Values of minimum optical phonon frequency, mean nearest-neighbour distance, Young's modulus and maximum zone-centre phonon frequency without LO shift for a set of crystals of space group C2/m

Here are 18 crystals of space group C2/m with their minimum optical phonon frequency, mean nearest-neighbour distance, Young's modulus and maximum zone-centre phonon frequency without LO shift, calculated with rigid-ion Morse using LAMMPS.

| crystal | min. optical phonon at Γ (cm⁻¹) | mean nearest-neighbour distance (Å) | Young's modulus (GPa) | max. phonon at Γ, no LO shift (cm⁻¹) |
|---|---|---|---|---|
| Sr3Ca2O5 | 103.0 | 2.4575 | 124.47 | 498.90 |
| CaZn3O4 | 126.8 | 2.0862 | 171.74 | 686.73 |
| Mg3ZnO4 | 171.8 | 2.1028 | 259.19 | 697.67 |
| Li2TiCoO4 | 158.5 | 1.9961 | 117.88 | 764.81 |
| Li2MgGeO4 | 193.3 | 1.9529 | 158.31 | 813.57 |
| Li2ZnGeO4 | 176.7 | 1.9503 | 177.01 | 820.36 |
| Mg4SiSnO8 | 55.2 | 1.9184 | 168.74 | 823.82 |
| TiZn2SnO6 | 106.9 | 1.9370 | 205.02 | 831.84 |
| Mg4ZrTiO8 | 154.6 | 1.9938 | 166.19 | 840.58 |
| Mg4ZrGeO8 | 156.6 | 1.9582 | 169.67 | 860.82 |
| Mg2SiGeO6 | 140.6 | 1.8945 | 193.06 | 877.18 |
| Mg2Ge3O8 | 165.0 | 1.8713 | 156.77 | 899.53 |
| Al4SnO8 | 153.5 | 1.7914 | 224.87 | 908.66 |
| ZnSiO3 | -204.5 | 1.7879 | 219.65 | 931.70 |
| Al4GeO8 | 175.7 | 1.7595 | 252.10 | 953.51 |
| Zr3GeO8 | 168.5 | 1.9827 | 319.61 | 955.01 |
| Al4SiO8 | -90.4 | 1.7262 | 258.08 | 970.79 |
| Si3GeO8 | 188.7 | 1.8270 | 378.46 | 1020.84 |

Where the maximum zone-centre phonon frequency without LO shift is higher, the mean nearest-neighbour distance tends to be smaller. Compare Zr3GeO8 with Mg4SiSnO8. The maximum zone-centre phonon frequency without LO shift of Zr3GeO8 is higher (955.01 cm⁻¹ against 823.82 cm⁻¹), and still its mean nearest-neighbour distance of 1.9827 Å is larger than that of Mg4SiSnO8, which is 1.9184 Å. A mean maximum zone-centre phonon frequency without LO shift of 944.32 cm⁻¹ holds for the 3 crystals that contain aluminium, compared with 821.56 cm⁻¹ for the others.

Any negative entries among the phonon frequencies are how imaginary frequencies are listed. Where they appear, the structure is not stable in this form.